The values below are calculated with HSE06@PBE in GPAW and cover the band gaps of 16 crystals of space group R3m. The structures come from a prior relaxation with LDA. Only the mean atomic mass derives from the formula itself, not from the calculations.

```
crystal    mean atomic mass (u)  band gap (eV)
Pb2SeS                    131.4          0.466
SiGe3                      61.5          0.993
MgHgSe2                    95.7          1.152
CdPbTe2                   143.7          1.164
Sn4Se3S5                   72.7          1.166
CdPbSe2                   119.4          1.425
Sn4SeS7                    64.9          1.636
ZnCdTe2                   108.2          1.705
Al2AsP                     40.0          2.033
BaCaPt3O8                  68.5          2.215
ZnSiN2                     30.4          2.348
SrCaPt3O8                  64.7          2.567
HfSi4GeN8                  34.0          2.896
CaSnO3                     41.4          3.593
HfSi3O8                    32.6          6.172
Si3GeO8                    23.7          6.757
```

With 6.757 eV, Si3GeO8 tops the table in band gap, and Pb2SeS comes last with 0.466 eV. The data show a broad trend in which the band gap is smaller where the mean atomic mass is higher. The tendency does not hold for ZnCdTe2 and SiGe3. With a mean atomic mass of 108.2 u, ZnCdTe2 exceeds SiGe3 (61.5 u) in this respect, but its band gap of 1.705 eV is larger than that of SiGe3, which is 0.993 eV. SrCaPt3O8 also departs from the trend. It has the higher mean atomic mass (64.7 u against 40.0 u for Al2AsP), yet its band gap is larger (2.567 eV against 2.033 eV). Averaged over the 5 crystals that contain oxygen, the band gap is 4.261 eV, compared with 1.544 eV for the rest.